**Calculated minimum direct gap and effective electron mass of crystals of space group Amm2**

The following table covers 11 crystals of space group Amm2. Their minimum direct gap and effective electron mass are not measured values but results of mBJ calculations that I carried out with VASP. The structures used here had previously been relaxed with PBE. The mean atomic mass follows directly from the formula and does not depend on the calculations.

```
crystal,mean atomic mass (u),minimum direct gap (eV),electron mass (mₑ)
CaZn3S4,45.56,3.6,0.33
Al4SbAs3,56.81,1.4,0.18
BaSrTi2O6,41.67,3.3,0.99
Ba3Ti2PbO9,57.26,2.3,0.53
BaSrZr2O6,50.34,4.6,0.64
Zr2HfSnO8,50.64,4.1,0.70
ZrHf2SiO8,50.36,4.8,3.53
Zr2Pb2Se5S,102.38,0.6,0.54
ZrHf2GeO8,54.07,3.9,0.84
CaZn3Te4,93.33,2.2,0.22
Zr3HfO8,48.35,5.2,1.12
```

- The minimum direct gap ranges from 0.6 eV for Zr2Pb2Se5S to 5.2 eV for Zr3HfO8.
- A larger effective electron mass usually goes together with a larger minimum direct gap in this table.
- Compared with BaSrZr2O6, BaSrTi2O6 has a larger effective electron mass, 0.99 mₑ against 0.64 mₑ. Its minimum direct gap, however, is smaller: 3.3 eV for BaSrTi2O6 and 4.6 eV for BaSrZr2O6.
- Averaged over the 7 crystals that contain oxygen, the minimum direct gap is 4.0 eV. For the rest of the table, the mean is 1.9 eV.